On the defect formation energy and maximum shift of a host atom of point defects in crystals that contain germanium

For 15 point defects in crystals that contain germanium, the defect formation energy and maximum shift of a host atom were calculated with PET-OMAD-S using UPET 0.3.1, and the results are gathered in the following table.

```
crystal     crystal structure                                               defect  defect formation energy (eV)  max. shift of a host atom (Å)
Si2GeC                   P3m1                   Si-on-C antisite, cell of 36 atoms                        -0.392                           0.31
Ge4TeSe3                  R3m                         Te vacancy, cell of 31 atoms                         1.570                           0.46
Pt8Si5Ge3                  Cm    Pt-on-Ge antisite (site 2 of 3), cell of 32 atoms                         1.063                           0.28
SiGe                       Cm                    Ge interstitial, cell of 49 atoms                         3.155                           0.18
Ge5C                     P3m1                    He interstitial, cell of 25 atoms                         0.862                           0.07
Si10GeSn                   Cm          Si vacancy (site 8 of 10), cell of 35 atoms                         3.105                           0.84
SiGe5N8                 F-43m  N vacancy (next to 3 Ge and 1 Si), cell of 27 atoms                         3.019                           0.06
Pd4SiGe                   P-6           Si vacancy (site 1 of 2), cell of 35 atoms                         2.778                           0.13
Si7Ge                   P-43m                    Ge interstitial, cell of 33 atoms                         3.468                           0.13
SiGe7                      R3           Ge vacancy (site 2 of 3), cell of 31 atoms                         1.215                           0.97
Si3Ge13                    Cm                    Li interstitial, cell of 33 atoms                        -0.096                           0.09
Mg2GeSnO6                  R3                    Sn interstitial, cell of 41 atoms                         6.585                           0.77
Si6Ge5C                  Pmm2     C-on-Si antisite (site 4 of 4), cell of 48 atoms                         1.682                           0.31
ZnGeAs2                   R3m                  As-on-Ge antisite, cell of 28 atoms                         0.762                           0.09
GeSn4Te4Se                R3m           Sn vacancy (site 3 of 4), cell of 29 atoms                         0.621                           0.15
```

- Within this set, the Sn interstitial in Mg2GeSnO6 has the highest defect formation energy, at 6.585 eV, whereas the Si-on-C antisite in Si2GeC has the lowest defect formation energy, at -0.392 eV.
- The defect formation energy offers little guidance as to the maximum shift of a host atom here, since the two show no clear connection across the table.
- For the 3 crystals that contain tin, the defect formation energy averages 3.437 eV, whereas for the remaining crystals it averages 1.591 eV.
- Although the defect formation energy of the Ge interstitial in SiGe (3.155 eV) is almost identical to that of the Si vacancy in Si10GeSn (3.105 eV), the two differ markedly in maximum shift of a host atom, with 0.18 Å against 0.84 Å.

Here the defects carry no charge, and their energies are defined with respect to atoms exchanged with the pure elements.